Calculated density, lattice parameter c and mean nearest-neighbour distance of crystals of the CdI2 type

Listed here are density, lattice parameter c and mean nearest-neighbour distance for 8 crystals of the CdI2 type. They were obtained from calculations with LAMMPS at the EAM level.

<table>
<tr><th>crystal</th><th>density (g/cm³)</th><th>c (Å)</th><th>mean nearest-neighbour distance (Å)</th></tr>
<tr><td>Co2Ni</td><td>8.83</td><td>6.13</td><td>2.4998</td></tr>
<tr><td>Co2Pt</td><td>13.99</td><td>6.28</td><td>2.5332</td></tr>
<tr><td>Co2Pd</td><td>9.84</td><td>6.34</td><td>2.5397</td></tr>
<tr><td>Al2Cu</td><td>4.72</td><td>6.40</td><td>2.5687</td></tr>
<tr><td>NiPt2</td><td>18.32</td><td>6.47</td><td>2.5968</td></tr>
<tr><td>Pd2Pt</td><td>15.38</td><td>6.78</td><td>2.7378</td></tr>
<tr><td>Ag2Au</td><td>13.53</td><td>7.10</td><td>2.8696</td></tr>
<tr><td>MgAl2</td><td>2.34</td><td>7.51</td><td>2.9184</td></tr>
</table>

Sorted by lattice parameter c, the crystals fall in exactly the same order as sorted by mean nearest-neighbour distance, without exception. In the series Co2Ni 6.13 Å, Co2Pd 6.34 Å, Co2Pt 6.28 Å, where one element changes down its group, the lattice parameter c does not change monotonically. In this table the lattice parameter c is largest for MgAl2 and smallest for Co2Ni, with values of 7.51 Å and 6.13 Å.